# Elastic constant C12 and density in crystals of space group Fm-3m that contain oxygen

Below you find the elastic constant C12 and density of 14 crystals of space group Fm-3m that contain oxygen. None of these values were measured. They were calculated with PBEsol in VASP.

| crystal | C12 (GPa) | density (g/cm³) |
|---|---|---|
| K2TaBiO6 | 53.9 | 6.909 |
| CaTi2SnO6 | 115.7 | 5.003 |
| BaSrNb2O6 | 100.7 | 6.355 |
| K2TaSbO6 | 72.6 | 6.281 |
| Ba2PdWO6 | 145.9 | 7.983 |
| NaLaTa2O6 | 104.5 | 8.090 |
| Sr2ScTaO6 | 81.2 | 6.265 |
| K2TaAsO6 | 90.6 | 6.246 |
| Sr2LuFeO6 | 92.4 | 6.675 |
| Ba2MgSO6 | 109.5 | 6.046 |
| Ca2AlSbO6 | 103.9 | 4.805 |
| Sr2HfFeO6 | 96.5 | 7.046 |
| BaSrZr2O6 | 79.1 | 5.793 |
| BaTi2PbO6 | 119.4 | 7.206 |

The density and the elastic constant C12 do not follow each other in any clear way. Knowing one does not tell you the other in this table. In K2TaAsO6 90.6 GPa, K2TaSbO6 72.6 GPa, K2TaBiO6 53.9 GPa, the other elements stay the same. Only one element moves down a group. The elastic constant C12 goes down at every step of this series. The table contains 3 crystals that contain potassium. For these, the mean elastic constant C12 comes to 72.4 GPa. For all others it comes to 104.4 GPa. Let us start with the elastic constant C12. Ba2PdWO6 has the highest elastic constant C12 in the table, at 145.9 GPa. K2TaBiO6 has the lowest, at 53.9 GPa.